**Computed maximum atomic spin moment, density and mean nearest-neighbour distance of crystals that contain manganese**

The table lists maximum atomic spin moment, density and mean nearest-neighbour distance for 11 crystals that contain manganese. All values were calculated with PBEsol in the unnamed plane-wave code.

```
crystal	max. spin moment of an atom (μB)	density (g/cm³)	mean nearest-neighbour distance (Å)
MnFePt6 (P4/mmm)	3.74	18.390	2.7238
MnGaPt (P6_3/mmc)	3.27	12.459	2.5423
MnFe2Co3Ni2 (Pmmm)	2.76	8.829	2.4314
Mn2ZnNi3 (P4/mmm)	3.35	8.324	2.4702
MnFeCo2B2 (Fmm2)	1.44	8.148	2.1006
YMn2GeC (Cmcm)	1.16	6.854	2.0808
MnN (I4/mmm)	2.76	6.734	2.0195
NbMnO4 (P2/c)	3.08	5.519	1.9347
VMnO4 (Cmmm)	2.26	5.043	1.8813
LiMn2O3 (C2/c)	3.63	4.933	1.9894
MnCdC2O6 (R-3)	4.14	4.460	1.4788
```

The highest density in the table belongs to MnFePt6, at 18.390 g/cm³, and the lowest to MnCdC2O6, at 4.460 g/cm³. On the whole, mean nearest-neighbour distance follows density: where the density is higher, the mean nearest-neighbour distance tends to be larger. The trend does not hold for MnFe2Co3Ni2 and Mn2ZnNi3. Although the density of MnFe2Co3Ni2 is higher (8.829 g/cm³ versus 8.324 g/cm³), its mean nearest-neighbour distance is smaller (2.4314 Å versus 2.4702 Å).